The data cover 13 crystals of space group P4/mmm that contain rhodium. Their lattice parameter a and density were computed in SevenNet at the SevenNet-0 level. Unlike the other columns, the mean atomic mass is fixed by the formula.

```
crystal    a (Å)  density (g/cm³)  mean atomic mass (u)
TaRhIr2     3.88           18.439                   167
Al2RhIr     3.02           10.607                    87
TaCo2Rh     3.78           12.711                   100
Al3NiRh2    3.02            7.295                    58
Al2NiRh     3.03            6.910                    54
TiRh        2.94            8.316                    75
Al5Rh2Ru3   3.01            7.866                    64
Al2CoRh     2.91            7.073                    54
Fe2CoRhN    3.82            8.400                    58
TaCu2Rh     3.80           12.161                   103
TaRhRu2     3.89           13.566                   122
Al2RhRu     3.00            7.886                    64
Fe2Rh2N     3.83            9.202                    66
```

The largest value of the lattice parameter a is 3.89 Å, for TaRhRu2. The smallest is 2.91 Å, for Al2CoRh. The lattice parameter a mostly rises with the density. Crystals with a higher density usually show a larger lattice parameter a. TiRh and Al2NiRh go against this tendency. TiRh has the higher density of the two (8.316 g/cm³ against 6.910 g/cm³). Yet its lattice parameter a is smaller (2.94 Å against 3.03 Å).